The table lists 12 crystals that contain titanium with their formation energy and volume per atom. All values were calculated with PBE+D3(BJ) in VASP.

```json
[
  {"crystal": "TiZnBi2O6 (P4mm)", "formation energy (eV/atom)": -1.8365, "volume per atom (Å³)": 13.6},
  {"crystal": "Hf2Ti2BrN4Cl3 (Pm)", "formation energy (eV/atom)": -1.7426, "volume per atom (Å³)": 18.4},
  {"crystal": "TiReSe2S2 (R3m)", "formation energy (eV/atom)": -0.7153, "volume per atom (Å³)": 18.6},
  {"crystal": "Ti2SeS3 (Cm)", "formation energy (eV/atom)": -1.2005, "volume per atom (Å³)": 18.8},
  {"crystal": "TiSeS (Imm2)", "formation energy (eV/atom)": -1.1248, "volume per atom (Å³)": 19.7},
  {"crystal": "Ti3Se5S (P3m1)", "formation energy (eV/atom)": -1.1697, "volume per atom (Å³)": 20.1},
  {"crystal": "TiReSe4 (P-6m2)", "formation energy (eV/atom)": -0.5663, "volume per atom (Å³)": 20.3},
  {"crystal": "TiWMo2Se8 (Pm)", "formation energy (eV/atom)": -0.6249, "volume per atom (Å³)": 20.4},
  {"crystal": "HfTiSe4 (P-3m1)", "formation energy (eV/atom)": -1.2084, "volume per atom (Å³)": 22.4},
  {"crystal": "TiTeSe (P6_3mc)", "formation energy (eV/atom)": -0.7952, "volume per atom (Å³)": 23.8},
  {"crystal": "Ti3TaTe8 (P-3m1)", "formation energy (eV/atom)": -0.6027, "volume per atom (Å³)": 25.2},
  {"crystal": "TiNbSnTe6 (Cm)", "formation energy (eV/atom)": -0.4024, "volume per atom (Å³)": 27.3}
]
```

At the top of the range in formation energy is TiNbSnTe6, with -0.4024 eV/atom. At the bottom is TiZnBi2O6, with -1.8365 eV/atom. In general, a larger volume per atom goes with a higher formation energy. Compare HfTiSe4 with TiReSe2S2. The volume per atom is 22.4 Å³ for HfTiSe4 and 18.6 Å³ for TiReSe2S2. The formation energy is -1.2084 eV/atom for HfTiSe4 and -0.7153 eV/atom for TiReSe2S2, so it is lower for the crystal with the larger volume per atom. The 3 crystals that contain tellurium have a mean formation energy of -0.6001 eV/atom. The others have a mean of -1.1321 eV/atom. A similar volume per atom does not mean a similar formation energy. Ti3Se5S has 20.1 Å³ and TiReSe4 has 20.3 Å³, but their formation energies are -1.1697 eV/atom and -0.5663 eV/atom.